The following table gives calculated values for the minimum direct gap and density of 16 crystals of space group R-3. All values come from LDA calculations performed in VASP.

| crystal | minimum direct gap (eV) | density (g/cm³) |
|---|---|---|
| Sr2TaBiO6 | 2.232 | 7.6 |
| GaInO3 | 2.080 | 7.1 |
| Ba6Na2TaBiO12 | 2.401 | 6.7 |
| BaSnO3 | 3.211 | 6.5 |
| LaAlO3 | 4.161 | 5.9 |
| ScInO3 | 3.603 | 5.8 |
| Li2NbSbO6 | 3.441 | 5.3 |
| CdSnS3 | 0.628 | 5.1 |
| Ba3CaO8 | 2.465 | 4.9 |
| LiAsO3 | 4.081 | 4.7 |
| LiNbO3 | 3.928 | 4.6 |
| CsAsF6 | 5.629 | 4.4 |
| AlAgC2O6 | 3.077 | 4.4 |
| MgTiO3 | 3.613 | 4.0 |
| YScB2O6 | 4.577 | 4.0 |
| Al2O3 | 6.132 | 3.9 |

A higher density is usually accompanied by a smaller minimum direct gap in this table. An exception is LaAlO3 compared with AlAgC2O6. Its density is higher: 5.9 g/cm³ versus 4.4 g/cm³. Its minimum direct gap is larger: 4.161 eV versus 3.077 eV. The density is highest for Sr2TaBiO6, with 7.6 g/cm³, and lowest for Al2O3, with 3.9 g/cm³.